The table below lists the band gap, bulk modulus and volume per atom of 12 crystals that contain lithium, all calculated with r2SCAN in the unnamed plane-wave code.

<table>
<tr><th>crystal</th><th>structure</th><th>band gap (eV)</th><th>bulk modulus (GPa)</th><th>volume per atom (Å³)</th></tr>
<tr><td>Li3NbS4</td><td>P-43m</td><td>3.12</td><td>12</td><td>27.9</td></tr>
<tr><td>Cs2LiGaH4F2</td><td>C2/m</td><td>2.98</td><td>23</td><td>16.4</td></tr>
<tr><td>LiHg</td><td>CsCl type</td><td>0.00</td><td>36</td><td>17.9</td></tr>
<tr><td>Li2In4Bi2SeS3</td><td>C2</td><td>0.00</td><td>36</td><td>28.0</td></tr>
<tr><td>LiMg7</td><td>P-6m2</td><td>0.00</td><td>36</td><td>22.1</td></tr>
<tr><td>LiAg</td><td>CsCl type</td><td>0.00</td><td>46</td><td>15.5</td></tr>
<tr><td>Li2InPt</td><td>F-43m</td><td>0.00</td><td>80</td><td>15.8</td></tr>
<tr><td>LiCu2</td><td>P6/mmm</td><td>0.00</td><td>86</td><td>12.3</td></tr>
<tr><td>Li2LuInO4</td><td>I-4m2</td><td>3.17</td><td>102</td><td>11.3</td></tr>
<tr><td>LiLuRhSb</td><td>F-43m</td><td>0.77</td><td>110</td><td>17.4</td></tr>
<tr><td>LiPd2Sn</td><td>Heusler</td><td>0.00</td><td>119</td><td>15.6</td></tr>
<tr><td>Li2NbSbO6</td><td>R-3</td><td>3.43</td><td>157</td><td>10.5</td></tr>
</table>

The volumes per atom range from 10.5 Å³ for Li2NbSbO6 to 28.0 Å³ for Li2In4Bi2SeS3. Crystals with a larger volume per atom tend to have a lower bulk modulus, although the trend is not without exceptions. The trend does not hold for LiLuRhSb and LiAg. Although the volume per atom of LiLuRhSb is larger (17.4 Å³ compared with 15.5 Å³), its bulk modulus of 110 GPa is higher than the 46 GPa of LiAg. Another exception concerns LiHg and Cs2LiGaH4F2. Although the volume per atom of LiHg (17.9 Å³) is larger than that of Cs2LiGaH4F2 (16.4 Å³), the bulk modulus of LiHg (36 GPa) is higher than that of Cs2LiGaH4F2 (23 GPa). LiAg and LiPd2Sn have nearly the same volume per atom (15.5 Å³ and 15.6 Å³) but clearly different bulk moduli (46 GPa and 119 GPa).